**Outward shift of the neighbours and maximum shift of a host atom computed for point defects in crystals that contain osmium**

Values of outward shift of the neighbours and maximum shift of a host atom for 10 point defects in crystals that contain osmium follow. They were calculated with r2SCAN in VASP.

```json
[
  {"crystal": "OsSe2", "crystal structure": "Pa-3", "defect": "Os vacancy, cell of 23 atoms", "mean outward shift of neighbours (Å)": 0.04, "max. shift of a host atom (Å)": 0.04},
  {"crystal": "Ba2LiOsO6", "crystal structure": "Fm-3m", "defect": "Li vacancy, cell of 39 atoms", "mean outward shift of neighbours (Å)": 0.05, "max. shift of a host atom (Å)": 0.05},
  {"crystal": "OsB2", "crystal structure": "Pmmn", "defect": "Os vacancy, cell of 23 atoms", "mean outward shift of neighbours (Å)": -0.08, "max. shift of a host atom (Å)": 0.13},
  {"crystal": "OsMo3", "crystal structure": "Pm-3n", "defect": "Mo vacancy, cell of 31 atoms", "mean outward shift of neighbours (Å)": -0.05, "max. shift of a host atom (Å)": 0.14},
  {"crystal": "LaOs4As12", "crystal structure": "Im-3", "defect": "As-on-Os antisite, cell of 34 atoms", "mean outward shift of neighbours (Å)": 0.15, "max. shift of a host atom (Å)": 0.16},
  {"crystal": "OsAs2", "crystal structure": "Pnnm", "defect": "As-on-Os antisite, cell of 24 atoms", "mean outward shift of neighbours (Å)": 0.11, "max. shift of a host atom (Å)": 0.16},
  {"crystal": "OsO2", "crystal structure": "rutile", "defect": "Os vacancy, cell of 23 atoms", "mean outward shift of neighbours (Å)": 0.23, "max. shift of a host atom (Å)": 0.30},
  {"crystal": "TiOsP", "crystal structure": "P-62m", "defect": "P vacancy (next to 3 Os and 6 Ti), cell of 26 atoms", "mean outward shift of neighbours (Å)": -0.13, "max. shift of a host atom (Å)": 0.31},
  {"crystal": "OsP2", "crystal structure": "Pnnm", "defect": "P vacancy, cell of 23 atoms", "mean outward shift of neighbours (Å)": 0.17, "max. shift of a host atom (Å)": 0.32},
  {"crystal": "Cd3Os4Si3", "crystal structure": "C2/m", "defect": "Cd vacancy (next to 4 Cd and 8 Os), cell of 29 atoms", "mean outward shift of neighbours (Å)": -0.17, "max. shift of a host atom (Å)": 1.11}
]
```

No clear link between outward shift of the neighbours and maximum shift of a host atom appears in these data.